For 19 crystals of space group I4/mmm, densities were computed with r2SCAN, using VASP 6.6.1, and are collected below. Mean atomic mass comes from the chemical formula, not from the calculations.

```
crystal   mean atomic mass (u)  density (g/cm³)
H                            1             0.11
Li                           7             0.61
SiO2                        20             1.91
TiAl3                       32             3.42
Ca                          40             1.53
BaBe3                       41             3.55
Sc                          45             2.97
NbH                         47             7.75
Co                          59             9.11
CaFe2As2                    60             5.63
Zn                          65             7.55
Ga                          70             6.47
NaI                         75             3.67
Ba2H                        92             4.17
Mo                          96             9.90
BaRh2As2                    99             7.61
Rh                         103            12.37
Ta3N                       139            15.11
W                          184            18.74
```

As a rule, though with exceptions, the density is higher in crystals whose mean atomic mass is higher. An exception is NaI against NbH. Its mean atomic mass is higher (75 u against 47 u), yet its density is lower (3.67 g/cm³ against 7.75 g/cm³). NaI is less dense than NbH even though its atoms are heavier. The reason is that they take up more room, 33.9 Å³ per atom against 10.1 Å³. The highest density in the table belongs to W (18.74 g/cm³), the lowest density to H (0.11 g/cm³).